We start with a table of 8 films that contain silicon. Its columns show the work function and density of states near the Fermi level, each calculated with GPAW 26.7.0 at the MS2 level. Before these calculations, the crystal structures were relaxed with a different method, PBEsol.

\begin{tabular}{lrrrr}
\hline
crystal & crystal structure & film & work function (eV) & DOS within 0.2 eV of the Fermi level (states/eV per atom) \\
\hline
SiP2(001) & Pa-3 & 8.5 Å & 5.1 & 0.0 \\
Si4GeC(11-20) & P3m1 & 7.2 Å & 4.9 & 0.2 \\
PdPtSiGe(010) & Pmc2\_1 & 12.2 Å & 4.3 & 0.4 \\
Si2GeC(11-20) & P3m1 & 5.1 Å & 5.0 & 0.4 \\
HfSi(010) & Pnma & 7.5 Å & 3.6 & 0.4 \\
WSiGe(100) & I4mm & 8.1 Å & 4.9 & 0.5 \\
TiSiGe(010) & Fdd2 & 10.8 Å & 4.0 & 0.6 \\
TiTaSi2(11-20) & P-6m2 & 8.7 Å & 3.6 & 0.6 \\
\hline
\end{tabular}

Broadly speaking, where the density of states near the Fermi level is higher, the work function is smaller. Not every pair follows this. The work function of WSiGe(100) (4.9 eV) is larger than that of HfSi(010) (3.6 eV), even though WSiGe(100) has a higher density of states near the Fermi level, 0.5 states/eV per atom against 0.4 states/eV per atom.